The following table gives the bulk modulus and Young's modulus for 8 crystals of three elements. Every entry is the result of a PBEsol calculation performed with the unnamed plane-wave code.

```
crystal            bulk modulus (GPa)  Young's modulus (GPa)
Ta2WN3 (Amm2)                     377                    546
Ta8B3C (P422)                     271                    436
Al5CuO8 (Pmna)                    214                    254
W3SnO8 (Immm)                     237                    245
HfTiSi (P6_3/mmc)                 148                    214
Zr2TeSe (Amm2)                    115                    175
InRuPb (Imma)                     100                    100
Li2ZnAl (F-43m)                    50                     95
```

The Young's modulus ranges from 95 GPa for Li2ZnAl to 546 GPa for Ta2WN3. There is a tendency, though not a strict one, for the bulk modulus to increase with the Young's modulus. Consider Al5CuO8 and W3SnO8. The Young's modulus is 254 GPa for Al5CuO8 and 245 GPa for W3SnO8, so Al5CuO8 has the higher Young's modulus. Its bulk modulus, however, is lower: 214 GPa, as against 237 GPa.